# Calculated transverse speed of sound and density of crystals of space group Pm

The following table gives calculated values of the transverse speed of sound and density for 9 crystals of space group Pm. All calculations were carried out with MACE-MPA-0 in MACE. These calculations said nothing about whether all the crystals could actually be made, and several existed only on paper.

| crystal | transverse speed of sound (km/s) | density (g/cm³) |
|---|---|---|
| Ta4NbCr3C4 | 2.85 | 11.3 |
| HfTa3Si4 | 2.94 | 11.1 |
| Ni2PdPtSi2Ge2 | 2.52 | 9.0 |
| Pd4SiGe3 | 2.24 | 8.7 |
| Ga5In3N8 | 3.36 | 6.4 |
| AlGa2InCu2O8 | 2.70 | 5.7 |
| Ti7IrSi8 | 3.69 | 5.4 |
| Mg4CdHgAs4 | 1.55 | 5.3 |
| Sc3Al3Ga2N8 | 4.16 | 4.0 |

The values of the transverse speed of sound spanned the range between Mg4CdHgAs4, with 1.55 km/s, and Sc3Al3Ga2N8, with 4.16 km/s. In this table, knowing the transverse speed of sound of a crystal said little about its density. The mean transverse speed of sound was 3.41 km/s for the 3 crystals that contain gallium and 2.63 km/s for the others.